This table covers 13 titanium-doped crystals. The change in volume per atom, distance to the site's neighbours, maximum gap near the Fermi level and substitution energy shown for each were calculated with PBE, with the unnamed plane-wave code as the code.

| crystal | crystal structure | defect | change in volume (%) | mean distance to neighbours (Å) | max. gap near the Fermi level (eV) | substitution energy (eV) |
|---|---|---|---|---|---|---|
| Y2Si2O7 | C2/m | Ti-doped, cell of 44 atoms | -2.3 | 2.11 | 3.28 | 2.961 |
| ScTaO4 | C2/c | Ti-doped, cell of 24 atoms | -0.2 | 2.27 | 3.12 | 2.445 |
| Sc2Si2O7 | C2/m | Ti-doped, cell of 55 atoms | -0.5 | 2.09 | 3.33 | 2.366 |
| Na3ScCl6 | P2_1/c | Ti-doped, cell of 40 atoms | -0.6 | 2.45 | 2.77 | 2.306 |
| Na3VO4 | I-42m | Ti-doped, cell of 32 atoms | 1.3 | 1.83 | 3.69 | 1.562 |
| ZrSeF2 | P4/mmm | Ti-doped, cell of 32 atoms | -2.0 | 2.01 | 0.37 | 1.276 |
| Al2AsP | P-4m2 | Ti-doped, cell of 32 atoms | 0.6 | 2.45 | 0.89 | 0.911 |
| YSc2In2N5 | R3m | Ti-doped, cell of 40 atoms | -1.9 | 2.24 | 1.01 | 0.684 |
| V2ZnO6 | C2 | Ti-doped, cell of 36 atoms | 2.3 | 1.78 | 2.34 | 0.580 |
| ScAlN2 | P-3m1 | Ti-doped, cell of 48 atoms | -0.9 | 2.13 | 0.21 | 0.071 |
| VCu3S4 | P-43m | Ti-doped, cell of 32 atoms | 1.1 | 2.28 | 1.02 | -0.358 |
| Na3SbSeS3 | R3m | Ti-doped, cell of 32 atoms | -2.1 | 2.31 | 1.57 | -2.154 |
| YScInN3 | Imm2 | Ti-doped, cell of 54 atoms | -0.9 | 2.25 | 1.17 | -3.264 |

The change in volume per atom does not follow the maximum gap near the Fermi level in any obvious way here. The change in volume per atom is largest for Ti-doped V2ZnO6 (2.3 %) and smallest for Ti-doped Y2Si2O7 (-2.3 %). For Ti-doped YSc2In2N5 the maximum gap near the Fermi level is 1.01 eV and for Ti-doped VCu3S4 it is 1.02 eV, which is nearly the same. The changes in volume per atom differ clearly, though, at -1.9 % and 1.1 %. The mean change in volume per atom is 1.6 % for the group of 3 crystals that contain vanadium, against -1.1 % outside that group. These are neutral defects, and the energies refer to exchange of atoms with the pure elements.